Change in volume per atom and distance to the site's neighbours of germanium-doped crystals: calculated values

Below, 16 germanium-doped crystals are listed together with their change in volume per atom and distance to the site's neighbours, which were obtained from PET-MAD-S 1.6 calculations in UPET.

```
crystal    crystal structure                      defect  change in volume (%)  mean distance to neighbours (Å)
Hf6NiSb2               P-62m  Ge-doped, cell of 27 atoms                -1.259                            2.891
Au2Bi            cubic Laves  Ge-doped, cell of 24 atoms                -1.254                            3.305
Mg3Sb2                 P-3m1  Ge-doped, cell of 30 atoms                -1.124                            2.749
InHgPt                  P3m1  Ge-doped, cell of 36 atoms                -0.821                            2.594
HfNbAlC                P-3m1  Ge-doped, cell of 32 atoms                -0.260                            3.041
ZrAl3                 I4/mmm  Ge-doped, cell of 32 atoms                -0.123                            2.942
Al2InSb3                  Cm  Ge-doped, cell of 24 atoms                 0.109                            2.728
AlPt3             Cu3Au type  Ge-doped, cell of 32 atoms                 0.226                            2.771
AlAs                wurtzite  Ge-doped, cell of 48 atoms                 0.269                            2.413
Ti5Si3              P6_3/mcm  Ge-doped, cell of 32 atoms                 0.337                            2.742
ScAlIn2O6                 R3  Ge-doped, cell of 40 atoms                 0.457                            1.925
Ta2Si                 I4/mcm  Ge-doped, cell of 24 atoms                 0.502                            2.642
Hf2Ni2Si3               Cmcm  Ge-doped, cell of 28 atoms                 0.652                            2.360
NaAlO2                  R-3m  Ge-doped, cell of 64 atoms                 1.125                            1.926
Al5AsP4                I-4m2  Ge-doped, cell of 30 atoms                 1.255                            2.403
Ti8C5                   R-3m  Ge-doped, cell of 26 atoms                 4.198                            2.352
```

- Where the distance to the site's neighbours is larger, the change in volume per atom is mostly smaller.
- Against the trend, a larger distance to the site's neighbours is found for Ge-doped AlPt3 than for Ge-doped InHgPt (2.771 Å and 2.594 Å), whereas the change in volume per atom of Ge-doped AlPt3 is larger: 0.226 %, compared with -0.821 %.
- Ge-doped Al5AsP4 and Ge-doped ScAlIn2O6 also depart from the tendency. Although a larger distance to the site's neighbours is obtained for Ge-doped Al5AsP4 (2.403 Å, compared with 1.925 Å for Ge-doped ScAlIn2O6), its change in volume per atom of 1.255 % is larger than the 0.457 % found for Ge-doped ScAlIn2O6.
- A clear difference in change in volume per atom is found between Ge-doped Hf2Ni2Si3 (0.652 %) and Ge-doped Ti8C5 (4.198 %), despite a nearly identical distance to the site's neighbours of 2.360 Å and 2.352 Å.
- For Ge-doped Au2Bi a distance to the site's neighbours of 3.305 Å was obtained, the largest in the set, and for Ge-doped ScAlIn2O6 one of 1.925 Å, the smallest.